This table lists the elastic constant C11 and transverse speed of sound of 13 crystals of three elements. The values were calculated with PW91 in SIESTA. The mean atomic mass follows from the formula alone. No calculation was needed for it.

| crystal | C11 (GPa) | mean atomic mass (u) | transverse speed of sound (km/s) |
|---|---|---|---|
| TaInO2 (P-6m2) | 277.12 | 81.94 | 2.40 |
| LiNbO3 (R-3) | 208.63 | 29.57 | 3.04 |
| GaAlN2 (P3m1) | 334.30 | 31.18 | 4.87 |
| LuGaIn2 (P4/mmm) | 93.78 | 118.58 | 1.69 |
| HgCdTe2 (P3m1) | 60.11 | 142.05 | 1.43 |
| YSc2N3 (I4/mmm) | 358.26 | 36.81 | 5.28 |
| MgCdTe2 (P3m1) | 51.92 | 97.98 | 1.59 |
| MgSiP2 (I-42d) | 114.83 | 28.58 | 3.88 |
| Ca3GeP (Pm-3m) | 82.96 | 44.77 | 3.04 |
| LuIn2Si (P4/mmm) | 99.92 | 108.17 | 1.76 |
| Sc2InN3 (I4/mmm) | 370.04 | 41.13 | 4.69 |
| Sc2AlN3 (P-3m1) | 420.08 | 26.49 | 5.90 |
| MgSiAs2 (I-42d) | 94.49 | 50.56 | 2.88 |

The transverse speed of sound and the elastic constant C11 seem to rise together. There may be exceptions to this. One exception can be seen when Ca3GeP is compared with LuIn2Si. Ca3GeP has the higher transverse speed of sound, 3.04 km/s against 1.76 km/s. But its elastic constant C11 is lower, 82.96 GPa against 99.92 GPa. Of all crystals in the table, Sc2AlN3 has the highest elastic constant C11, at 420.08 GPa. MgCdTe2 has the lowest elastic constant C11, at 51.92 GPa. A mean elastic constant C11 of 370.67 GPa is found for the 4 crystals that contain nitrogen. The remaining crystals give a mean of 120.42 GPa.